Calculated Poisson's ratio and density of crystals that contain iodine

Below are 14 crystals that contain iodine with their Poisson's ratio and density. All values were calculated with PET-MAD-S 1.6+D3(BJ) using UPET.

| crystal | Poisson's ratio | density (g/cm³) |
|---|---|---|
| SrCaI2F2 (R-3m) | 0.3112 | 4.23 |
| HgH4C3I2N (P-1) | 0.3086 | 4.33 |
| Ca4CI4 (I4/mmm) | 0.2570 | 4.35 |
| CsSnI3 (cubic perovskite) | 0.2766 | 4.47 |
| MgI2 (R-3m) | 0.2391 | 4.54 |
| Mg3ZnI8 (P-3m1) | 0.2401 | 4.81 |
| YSbI6 (R3) | 0.2489 | 4.83 |
| ScSbI6 (R3) | 0.2353 | 4.88 |
| ZrPI (P3m1) | 0.2254 | 4.98 |
| InSbI6 (R3) | 0.2244 | 5.20 |
| Sb2SeSI2 (Pmc2_1) | 0.2828 | 5.43 |
| CaPb3I8 (P-3m1) | 0.2880 | 5.53 |
| SnPb3I8 (P2/m) | 0.2748 | 5.76 |
| Bi4Se3SI4 (Pm) | 0.2933 | 6.85 |

The highest Poisson's ratio in the table belongs to SrCaI2F2 (0.3112), the lowest to InSbI6 (0.2244). Sorting by Poisson's ratio gives no recognisable order in density. CsSnI3 and SnPb3I8 have nearly the same Poisson's ratio (0.2766 and 0.2748) but clearly different density (4.47 g/cm³ and 5.76 g/cm³).